### Table: gap between filled and empty levels, distance to the site's neighbours and change in volume per atom of point defects in crystals that contain oxygen

Below are the gap between filled and empty levels, distance to the site's neighbours and change in volume per atom of 6 point defects in crystals that contain oxygen. None of these values is measured: each was calculated with PBEsol, using the unnamed code.

| crystal | crystal structure | defect | gap between filled and empty levels (eV) | mean distance to neighbours (Å) | change in volume (%) |
|---|---|---|---|---|---|
| WO3 | P4/ncc | 25% Er | 0.00 | 2.10 | 7.87 |
| TiO2 | P4_2/mnm | Y-doped, cell of 24 atoms | 0.00 | 2.20 | 6.09 |
| SiO2 | C2/c | Yb-doped, cell of 36 atoms | 0.02 | 2.04 | 8.53 |
| BaTiO3 | R3m | Sr-doped, cell of 35 atoms | 2.27 | 2.79 | -1.04 |
| BiFeO3 | R3c | K-doped, cell of 40 atoms | 0.10 | 2.67 | -1.53 |
| GdBi2ClO4 | P4/mmm | 25% Sn, −3% biaxial strain in the (001) plane | 0.00 | 2.11 | -1.41 |

- The largest distance to the site's neighbours here is that of Sr-doped BaTiO3, 2.79 Å, and the smallest is found for Yb-doped SiO2, 2.04 Å.
- Crystals with a larger change in volume per atom tend to have a smaller distance to the site's neighbours, although the trend is not perfect.
- The trend does not hold everywhere. Compare Y-doped TiO2 and GdBi2ClO4 with 25% Sn, with a change in volume per atom of 6.09 % and -1.41 % respectively. Although Y-doped TiO2 has the larger change in volume per atom, its distance to the site's neighbours of 2.20 Å is larger than the 2.11 Å found for GdBi2ClO4 with 25% Sn.